## Density, band gap and mean nearest-neighbour distance of crystals that contain oxygen

Below are density, band gap and mean nearest-neighbour distance of 8 crystals that contain oxygen. All values were calculated with LDA using SIESTA.

```
crystal     structure  density (g/cm³)  band gap (eV)  mean nearest-neighbour distance (Å)
AgBiO2           R-3m            8.042          0.736                                2.113
CaSnO3           P4mm            5.206          1.265                                2.085
ZnSn2O3        P4/nmm            5.928          0.000                                2.151
Na3LiO2          R-3m            1.733          1.075                                1.942
HfTi2O6        I4/mmm            7.256          1.232                                2.083
Ba2PbO4        I4/mmm            7.481          1.320                                2.256
WO3           P-42_1m            7.068          0.827                                1.804
In2Cd3SnO8         Cm            6.909          0.000                                2.099
```

The density and the band gap do not follow each other in any clear way here. For the remaining entries the mean band gap is 1.038 eV, against 0.422 eV for the 3 that contain tin. As is usual for LDA, these band gaps are likely smaller than the measured ones.